# Calculated maximum zone-centre phonon frequency without LO shift, mean nearest-neighbour distance and minimum optical phonon frequency for crystals of space group Cmmm that contain carbon

Here we have 10 crystals of space group Cmmm that contain carbon, and the table gives their maximum zone-centre phonon frequency without LO shift, mean nearest-neighbour distance and minimum optical phonon frequency as we calculate them with PET-MAD-S 1.6 in UPET.

| crystal | max. phonon at Γ, no LO shift (cm⁻¹) | mean nearest-neighbour distance (Å) | min. optical phonon at Γ (cm⁻¹) |
|---|---|---|---|
| TiSiC | 752.8 | 1.966 | -229.62 |
| V4C3 | 763.0 | 2.013 | 162.69 |
| Ti2Nb2CN3 | 726.0 | 2.145 | 118.13 |
| W4C3 | 755.6 | 2.150 | 95.63 |
| Nb4CN3 | 718.2 | 2.167 | 79.71 |
| HfTiC | 608.4 | 2.174 | 46.66 |
| HfTiC2 | 651.8 | 2.184 | -302.15 |
| TiTa5C6 | 629.6 | 2.201 | 86.46 |
| Ta3NbC4 | 633.5 | 2.224 | -28.48 |
| Zr4CN | 559.8 | 2.285 | 30.22 |

Zr4CN has the largest mean nearest-neighbour distance in the table, 2.285 Å, and TiSiC has the smallest, 1.966 Å. Maximum zone-centre phonon frequency without LO shift and mean nearest-neighbour distance tend to pull in opposite directions here: a higher maximum zone-centre phonon frequency without LO shift usually comes with a smaller mean nearest-neighbour distance. Ta3NbC4 breaks this: its maximum zone-centre phonon frequency without LO shift is 633.5 cm⁻¹ against 608.4 cm⁻¹ for HfTiC, so it has the higher maximum zone-centre phonon frequency without LO shift, yet its mean nearest-neighbour distance of 2.224 Å is larger than the 2.174 Å of HfTiC. Here we follow the usual convention: the table gives imaginary phonon frequencies as negative values. Where one appears, the structure is not stable in this form.